Listed below are the maximum gap near the Fermi level and maximum atomic spin moment of 10 point defects in crystals that contain phosphorus. All values were obtained from PBE calculations in Quantum ESPRESSO.

| crystal | crystal structure | defect | max. gap near the Fermi level (eV) | max. spin moment of an atom (μB) |
|---|---|---|---|---|
| FePCl | Pmn2_1 | Fe interstitial, cell of 25 atoms | 0.256 | 1.402 |
| AlB4P5 | Cm | P vacancy (site 4 of 5), cell of 29 atoms | 0.261 | 0.143 |
| Ga4In2As5P | Pm | Ti-doped, cell of 24 atoms | 0.305 | 0.621 |
| Al5As4P | R3m | As interstitial, cell of 31 atoms | 0.403 | 0.261 |
| LiP5 | Pna2_1 | P vacancy (site 1 of 5), cell of 23 atoms | 0.703 | 0.221 |
| Al3InP4 | Amm2 | In vacancy, cell of 31 atoms | 0.768 | 0.164 |
| Li5PCl2 | P2/m | Mg-doped, cell of 32 atoms | 0.827 | 0.120 |
| Al2GaP3 | Cm | Al vacancy (site 4 of 4), cell of 23 atoms | 1.332 | 0.234 |
| LiCdPO4 | C2 | Tl-doped, +1.6% biaxial strain in the (110) plane, cell of 35 atoms | 1.982 | 0.176 |
| Sc2AsPO8 | I-4m2 | Sc vacancy (site 1 of 2), cell of 35 atoms | 3.330 | 0.350 |

No clear relation between the maximum atomic spin moment and the maximum gap near the Fermi level is apparent in this table. Among the listed crystals, the maximum gap near the Fermi level is largest for the Sc vacancy in Sc2AsPO8 (3.330 eV) and smallest for the Fe interstitial in FePCl (0.256 eV).